## Surface energy, work function and density of states near the Fermi level for a set of films that contain silicon

Using PBE as implemented in VASP, the surface energy, work function and density of states near the Fermi level of 11 films that contain silicon were calculated. The results are shown below.

\begin{tabular}{lrrrrr}
\hline
crystal & crystal structure & film & surface energy (J/m²) & work function (eV) & DOS within 0.2 eV of the Fermi level (states/eV per atom) \\
\hline
HfTiSi2(110) & Pmc2\_1 & 9.0 Å & 2.07 & 3.4 & 0.8 \\
LaNiSi(100) & I4\_1md & 6.3 Å & 1.31 & 3.5 & 0.9 \\
ZrVSi(100) & P4/nmm & 5.5 Å & 2.45 & 3.9 & 1.1 \\
WSiGe(010) & Cmcm & 4.0 Å & 1.52 & 4.4 & 0.4 \\
CoNi2Si6(001) & Immm & 5.7 Å & 1.44 & 5.0 & 0.5 \\
Si4C(110) & C2/m & 9.5 Å & 1.01 & 4.4 & 0.3 \\
ScVSi4(110) & F222 & 4.2 Å & 1.32 & 4.0 & 0.6 \\
ZrTiSi4(110) & F222 & 4.3 Å & 1.74 & 3.6 & 0.5 \\
NbPdSi(001) & Pnma & 3.7 Å & 2.05 & 4.2 & 0.7 \\
Si3Ge2C(100) & Imm2 & 5.5 Å & 1.07 & 4.9 & 0.4 \\
SiC(10-10) & NiAs type & 12.5 Å & 2.98 & 5.9 & 0.4 \\
\hline
\end{tabular}

The work function and the density of states near the Fermi level tend to move in opposite directions: a larger work function usually comes with a lower density of states near the Fermi level. For CoNi2Si6(001) (work function 5.0 eV, density of states near the Fermi level 0.5 states/eV per atom) and WSiGe(010) (work function 4.4 eV, density of states near the Fermi level 0.4 states/eV per atom), the tendency fails: the larger work function belongs to CoNi2Si6(001), yet its density of states near the Fermi level is higher. The tendency is broken again by NbPdSi(001) and ZrTiSi4(110). With 4.2 eV, the work function of NbPdSi(001) is larger than the 3.6 eV of ZrTiSi4(110), whereas its density of states near the Fermi level is higher, at 0.7 states/eV per atom compared with 0.5 states/eV per atom. The 3 crystals that contain carbon have a mean density of states near the Fermi level of 0.4 states/eV per atom, and the others one of 0.7 states/eV per atom. The density of states near the Fermi level is highest for ZrVSi(100) and lowest for Si4C(110), with values of 1.1 states/eV per atom and 0.3 states/eV per atom.